Density and mean nearest-neighbour distance across crystals of space group R3m

For 18 crystals of space group R3m I calculated the density and mean nearest-neighbour distance with LDA, using CP2K, and collected the results below. Mean atomic mass comes from the formula alone, not from the calculations.

```json
[
  {"crystal": "Al8SbP7", "mean atomic mass (u)": 34.65, "density (g/cm³)": 2.75, "mean nearest-neighbour distance (Å)": 2.363},
  {"crystal": "Ge2C3", "mean atomic mass (u)": 36.26, "density (g/cm³)": 5.64, "mean nearest-neighbour distance (Å)": 1.777},
  {"crystal": "Mg2SeS", "mean atomic mass (u)": 39.91, "density (g/cm³)": 2.75, "mean nearest-neighbour distance (Å)": 2.473},
  {"crystal": "YSc3InN5", "mean atomic mass (u)": 40.86, "density (g/cm³)": 5.76, "mean nearest-neighbour distance (Å)": 2.256},
  {"crystal": "Si5Ge3Sn2", "mean atomic mass (u)": 59.57, "density (g/cm³)": 4.40, "mean nearest-neighbour distance (Å)": 2.412},
  {"crystal": "Zn5Se4S", "mean atomic mass (u)": 67.48, "density (g/cm³)": 5.29, "mean nearest-neighbour distance (Å)": 2.381},
  {"crystal": "Ni2TeS", "mean atomic mass (u)": 69.26, "density (g/cm³)": 7.09, "mean nearest-neighbour distance (Å)": 2.289},
  {"crystal": "Zn3CdSe3S", "mean atomic mass (u)": 72.19, "density (g/cm³)": 5.36, "mean nearest-neighbour distance (Å)": 2.388},
  {"crystal": "CdSnP2", "mean atomic mass (u)": 73.27, "density (g/cm³)": 4.93, "mean nearest-neighbour distance (Å)": 2.476},
  {"crystal": "GeSnAs2", "mean atomic mass (u)": 85.30, "density (g/cm³)": 5.06, "mean nearest-neighbour distance (Å)": 2.555},
  {"crystal": "NiCu2Ag3Sn2", "mean atomic mass (u)": 93.35, "density (g/cm³)": 9.96, "mean nearest-neighbour distance (Å)": 2.646},
  {"crystal": "MnCdTeSe", "mean atomic mass (u)": 93.48, "density (g/cm³)": 5.50, "mean nearest-neighbour distance (Å)": 2.599},
  {"crystal": "Sc2Sb2Te3Se3", "mean atomic mass (u)": 95.31, "density (g/cm³)": 5.97, "mean nearest-neighbour distance (Å)": 2.804},
  {"crystal": "InSbTeSe2", "mean atomic mass (u)": 104.42, "density (g/cm³)": 6.53, "mean nearest-neighbour distance (Å)": 2.804},
  {"crystal": "Cd4Te3Se", "mean atomic mass (u)": 113.93, "density (g/cm³)": 5.91, "mean nearest-neighbour distance (Å)": 2.724},
  {"crystal": "GeSb2Te4", "mean atomic mass (u)": 118.08, "density (g/cm³)": 6.58, "mean nearest-neighbour distance (Å)": 2.958},
  {"crystal": "Bi2Se3", "mean atomic mass (u)": 130.97, "density (g/cm³)": 7.83, "mean nearest-neighbour distance (Å)": 2.882},
  {"crystal": "Hg5Se4S", "mean atomic mass (u)": 135.09, "density (g/cm³)": 8.17, "mean nearest-neighbour distance (Å)": 2.600}
]
```

There is a rough trend. A higher density usually comes with a higher mean atomic mass. Compare Ge2C3 and CdSnP2: Ge2C3 has a density of 5.64 g/cm³ and CdSnP2 one of 4.93 g/cm³, so Ge2C3 has the higher density. Its mean atomic mass is lower, though: 36.26 u for Ge2C3, 73.27 u for CdSnP2. The atoms of CdSnP2 take up more room than those of Ge2C3 (24.7 Å³ against 10.7 Å³ per atom). That alone makes CdSnP2 the less dense crystal, even though its atoms are heavier, because density is mean atomic mass over volume per atom.